**Distance to the site's neighbours, substitution energy and change in volume per atom of arsenic-doped crystals**

Each row of the table is one of 21 arsenic-doped crystals, and the columns give the distance to the site's neighbours, substitution energy and change in volume per atom. All values come from calculations with PBE+D3(BJ), run in VASP 6.6.1.

\begin{tabular}{lrrrrr}
\hline
crystal & crystal structure & defect & mean distance to neighbours (Å) & substitution energy (eV) & change in volume (\%) \\
\hline
Al4Se3S & P3m1 & As-doped, cell of 32 atoms & 2.42 & 2.207 & 0.03 \\
Mo4Te3Se5 & P3m1 & As-doped, cell of 36 atoms & 2.53 & 1.235 & -0.76 \\
MoS2 & P6\_3/mmc & As-doped, +1.5\% biaxial strain in the (0001) plane, cell of 24 atoms & 2.53 & 1.876 & -1.32 \\
WSe2 & P6\_3/mmc & As-doped, cell of 24 atoms & 2.53 & 1.504 & -0.81 \\
W3MoSe3S5 & Cm & As-doped, cell of 24 atoms & 2.54 & 1.454 & -0.92 \\
TaWSe4 & P-6m2 & As-doped, cell of 24 atoms & 2.55 & 1.492 & -0.76 \\
W2SnS6 & P3m1 & As-doped, cell of 36 atoms & 2.57 & 1.746 & -0.68 \\
MoSnS4 & Pmmn & As-doped, cell of 24 atoms & 2.57 & 1.176 & 2.03 \\
Li3LaSeC & P3m1 & As-doped, cell of 24 atoms & 2.58 & 1.931 & 0.26 \\
WSnSeS3 & P3m1 & As-doped, −1\% biaxial strain in the (0001) plane, cell of 24 atoms & 2.58 & 1.332 & -1.82 \\
HfSeS & P-6m2 & As-doped, cell of 24 atoms & 2.61 & 1.955 & 1.12 \\
InSe & R3m & As-doped, cell of 28 atoms & 2.62 & 1.489 & -0.51 \\
ZrTeSe & P-3m1 & As-doped, cell of 24 atoms & 2.64 & 1.523 & -0.61 \\
Hf3SeS5 & P3m1 & As-doped, cell of 36 atoms & 2.65 & 2.699 & -0.08 \\
ZrSnSe2S2 & P3m1 & As-doped, cell of 24 atoms & 2.70 & 1.834 & 0.09 \\
Hf3Se2S4 & P-3m1 & As-doped, cell of 36 atoms & 2.71 & 2.143 & -0.61 \\
SnTeS & P3m1 & As-doped, cell of 24 atoms & 2.78 & 1.029 & -1.35 \\
Te & C2 & As-doped, +1.5\% biaxial strain in the (11-20) plane, cell of 24 atoms & 2.78 & 0.516 & -0.75 \\
Pb2Se2C & I-4m2 & As-doped, cell of 25 atoms & 2.80 & -2.574 & 3.54 \\
BiSCl & Pnma & As-doped, cell of 24 atoms & 2.81 & 2.248 & 0.60 \\
Bi2Sb2Te5Se & Cm & As-doped, cell of 30 atoms & 2.98 & 0.608 & -1.48 \\
\hline
\end{tabular}

The largest distance to the site's neighbours in the table belongs to As-doped Bi2Sb2Te5Se, at 2.98 Å. The smallest belongs to As-doped Al4Se3S, at 2.42 Å. There is no clear connection between the substitution energy and the distance to the site's neighbours among these crystals. The 5 crystals that contain tellurium have a mean distance to the site's neighbours of 2.74 Å, and the others one of 2.61 Å.

The defects are neutral, and their energies are for atoms exchanged with the pure elements.